For 10 crystals of space group C2/m, the formation energy and band gap were calculated with PBEsol in VASP 6.6.1 and are given in the table. The mean atomic mass column follows directly from the formula, not from the calculations.

| crystal | mean atomic mass (u) | formation energy (eV/atom) | band gap (eV) |
|---|---|---|---|
| LiN3 | 12.2 | −0.243 | 3.7 |
| Fe2P2O7 | 26.0 | −1.817 | 0.3 |
| Ti2SiGeO8 | 27.0 | −2.696 | 1.1 |
| Li4NbCu3O8 | 27.5 | −1.616 | 0.0 |
| VInO4 | 38.3 | −2.100 | 2.9 |
| HfTi5N6 | 41.8 | −1.942 | 0.0 |
| ScIn3Cu4O8 | 48.2 | −1.489 | 0.7 |
| YSc3In2P6 | 53.3 | −0.935 | 0.0 |
| Ti3Sn2Sb2 | 89.2 | −0.259 | 0.0 |
| SnPb4Te3S2 | 139.4 | −0.383 | 0.0 |

The mean atomic mass mostly decreases as the band gap increases. VInO4 does not follow this tendency. Compared with Fe2P2O7, it has the larger band gap (2.9 eV against 0.3 eV), but the higher mean atomic mass (38.3 u against 26.0 u). In addition, ScIn3Cu4O8 deviates from the tendency when compared with Li4NbCu3O8. Its band gap is larger (0.7 eV compared with 0.0 eV), whereas its mean atomic mass is higher than that of Li4NbCu3O8 (48.2 u compared with 27.5 u).

It should be kept in mind that PBEsol usually gives band gaps below the measured values. Some of these crystals are hypothetical, and calculations of this kind do not show whether all of them can be made.